**Screening crystals of space group F-43m that contain oxygen by maximum zone-centre phonon frequency without LO shift and transverse speed of sound**

Here we give the maximum zone-centre phonon frequency without LO shift and transverse speed of sound for 7 crystals of space group F-43m that contain oxygen. These are calculated values, obtained with PBE in the unnamed code.

| crystal | max. phonon at Γ, no LO shift (cm⁻¹) | transverse speed of sound (km/s) |
|---|---|---|
| CsLiWO4 | 953.4 | 1.73 |
| CsLiCrO4 | 913.9 | 2.00 |
| BaNaTiBiO6 | 727.1 | 3.25 |
| BaSrHfTiO6 | 786.6 | 3.81 |
| HfSiO4 | 1046.0 | 2.62 |
| TiSiO4 | 1051.6 | 3.75 |
| CsLiMoO4 | 923.6 | 1.92 |

The transverse speed of sound and the maximum zone-centre phonon frequency without LO shift appear to vary independently here. The maximum zone-centre phonon frequency without LO shift grows steadily as we move down the group in CsLiCrO4 913.9 cm⁻¹, CsLiMoO4 923.6 cm⁻¹, CsLiWO4 953.4 cm⁻¹. With almost equal transverse speed of sound, 3.81 km/s for BaSrHfTiO6 and 3.75 km/s for TiSiO4, the two crystals still differ clearly in maximum zone-centre phonon frequency without LO shift: 786.6 cm⁻¹ and 1051.6 cm⁻¹.